# Point defects in crystals that contain bismuth: change in volume per atom, substitution energy and distance to the site's neighbours

We ran PBEsol calculations in VASP for 8 point defects in crystals that contain bismuth. The table shows the resulting change in volume per atom, substitution energy and distance to the site's neighbours.

<table>
<tr><th>crystal</th><th>crystal structure</th><th>defect</th><th>change in volume (%)</th><th>substitution energy (eV)</th><th>mean distance to neighbours (Å)</th></tr>
<tr><td>Ba4Bi3</td><td>I-43d</td><td>Pb-doped, cell of 28 atoms</td><td>0.12</td><td>1.1</td><td>3.73</td></tr>
<tr><td>Au2Bi</td><td>cubic Laves</td><td>Ge-doped, cell of 24 atoms</td><td>-1.10</td><td>0.8</td><td>3.28</td></tr>
<tr><td>CaMg2Bi2</td><td>P-3m1</td><td>In-doped, cell of 30 atoms</td><td>1.12</td><td>1.2</td><td>3.02</td></tr>
<tr><td>SrBi2O6</td><td>P-31m</td><td>Cl-doped, cell of 27 atoms</td><td>4.50</td><td>0.8</td><td>2.70</td></tr>
<tr><td>Bi2Sb2Te3Se3</td><td>C2/m</td><td>P-doped, cell of 30 atoms</td><td>-1.05</td><td>1.2</td><td>2.68</td></tr>
<tr><td>NiBi</td><td>NiAs type</td><td>As-doped, cell of 32 atoms</td><td>-1.57</td><td>-0.2</td><td>2.49</td></tr>
<tr><td>In3BiO6</td><td>R3</td><td>Ce-doped, cell of 30 atoms</td><td>2.77</td><td>-3.7</td><td>2.30</td></tr>
<tr><td>K3BiO3</td><td>P2_13</td><td>Cd-doped, cell of 28 atoms</td><td>-0.79</td><td>3.1</td><td>2.08</td></tr>
</table>

We see no clear link between the change in volume per atom and the substitution energy here. The mean change in volume per atom is 2.16 % for the 3 crystals that contain oxygen and -0.50 % for the rest. Of all crystals here, Cl-doped SrBi2O6 has the largest change in volume per atom (4.50 %) and As-doped NiBi the smallest change in volume per atom (-1.57 %).

We treat the defects as neutral. Atoms are exchanged with the pure elements.